**Computed lattice parameter a, heat capacity at 300 K, minimum optical phonon frequency and Fermi velocity of crystals of space group F-43m that contain palladium**

The table lists the lattice parameter a, heat capacity at 300 K, minimum optical phonon frequency and Fermi velocity of 6 crystals of space group F-43m that contain palladium, calculated with PBEsol in Quantum ESPRESSO.

| crystal | a (Å) | isobaric heat capacity at 300 K (J/(K·mol of atoms)) | min. optical phonon at Γ (cm⁻¹) | mean Fermi velocity (×10⁵ m/s) |
|---|---|---|---|---|
| LiMgPdSn | 6.43 | 23.7 | 130.31 | 9.8 |
| LiMgCdPd | 6.40 | 23.8 | 139.68 | 9.6 |
| Li2InPd | 6.31 | 23.2 | 143.43 | 9.0 |
| Li2PdSb | 6.29 | 23.3 | 134.36 | 8.2 |
| Li2AlPd | 6.04 | 22.1 | 204.74 | 8.6 |
| Li2GaPd | 6.01 | 22.7 | 159.01 | 8.6 |

Of the crystals listed, LiMgCdPd had the highest heat capacity at 300 K (23.8 J/(K·mol of atoms)) and Li2AlPd the lowest (22.1 J/(K·mol of atoms)). The heat capacity at 300 K tended to fall as the minimum optical phonon frequency rose. One deviation concerned LiMgCdPd and LiMgPdSn. Although LiMgCdPd had the higher minimum optical phonon frequency, with 139.68 cm⁻¹ against 130.31 cm⁻¹, its heat capacity at 300 K (23.8 J/(K·mol of atoms)) was higher than that of LiMgPdSn (23.7 J/(K·mol of atoms)). The heat capacity at 300 K increased monotonically down the group in the series Li2AlPd 22.1 J/(K·mol of atoms), Li2GaPd 22.7 J/(K·mol of atoms), Li2InPd 23.2 J/(K·mol of atoms).